**Calculated maximum shift of a host atom and outward shift of the neighbours of nitrogen vacancies in crystals that contain nitrogen**

PET-MAD-S 1.6 calculations in UPET give the maximum shift of a host atom and outward shift of the neighbours of the 12 nitrogen vacancies in crystals that contain nitrogen listed here.

| crystal | crystal structure | defect | max. shift of a host atom (Å) | mean outward shift of neighbours (Å) |
|---|---|---|---|---|
| Ti2SnCN2 | P3m1 | N vacancy (next to 6 Ti), cell of 23 atoms | 0.082 | 0.08 |
| SiGe5N8 | R-3m | N vacancy (next to 3 Ge and 1 Si), cell of 27 atoms | 0.206 | 0.05 |
| Sc3InN4 | I4/mmm | N vacancy (next to 1 In and 5 Sc), cell of 39 atoms | 0.297 | 0.05 |
| Zr4CN3 | Pm-3m | N vacancy, cell of 31 atoms | 0.043 | 0.04 |
| Zr2HfN3 | P-3m1 | N vacancy (next to 6 Zr), cell of 23 atoms | 0.029 | 0.03 |
| ZrHfN2 | P-6m2 | N vacancy, cell of 35 atoms | 0.067 | 0.02 |
| TaWN2 | Imm2 | N vacancy (next to 2 Ta and 4 W), cell of 31 atoms | 0.038 | 0.01 |
| Zr3HfTiN5 | R3m | N vacancy (site 1 of 5), cell of 39 atoms | 0.028 | 0.01 |
| HfN | rock salt | N vacancy, cell of 31 atoms | 0.010 | -0.01 |
| MoN | P6_3/mmc | N vacancy, −0.8% biaxial strain in the (0001) plane, cell of 31 atoms | 0.068 | -0.04 |
| WMo7N8 | Pmm2 | N vacancy (site 4 of 4), cell of 31 atoms | 0.108 | -0.05 |
| WMoN2 | Cmce | N vacancy (next to 4 Mo and 2 W), cell of 31 atoms | 0.160 | -0.09 |

The maximum shift of a host atom ranges from 0.010 Å for the N vacancy in HfN to 0.297 Å for the N vacancy in Sc3InN4. The outward shift of the neighbours does not follow the maximum shift of a host atom in any clear way here.